Calculations with r2SCAN+rVV10 in VASP 6.6.1 supply the density of states near the Fermi level and maximum atomic spin moment of 8 sheets that contain vanadium, and these values make up the table below. The crystal structures used here had previously been relaxed with PBE+D3(BJ).

| crystal | form | DOS within 0.2 eV of the Fermi level (states/eV per atom) | max. spin moment of an atom (μB) |
|---|---|---|---|
| VTe2 | 2 layers | 0.57 | 1.53 |
| HfVSe4 | single layer | 0.29 | 1.46 |
| VSnSe4 | 2 layers | 0.46 | 1.37 |
| VSnSeS3 | 2 layers | 0.43 | 1.23 |
| HfVS4 | single layer | 0.33 | 1.20 |
| VSn2S6 | single layer | 0.11 | 1.12 |
| V2CO2 | 3 layers | 0.50 | 0.99 |
| VPBr | single layer | 0.56 | 0.50 |

In this table, the density of states near the Fermi level and the maximum atomic spin moment show no clear relation to each other. Grouping the table, we obtain a mean maximum atomic spin moment of 1.35 μB for the 3 crystals that contain selenium and of 1.07 μB for all others.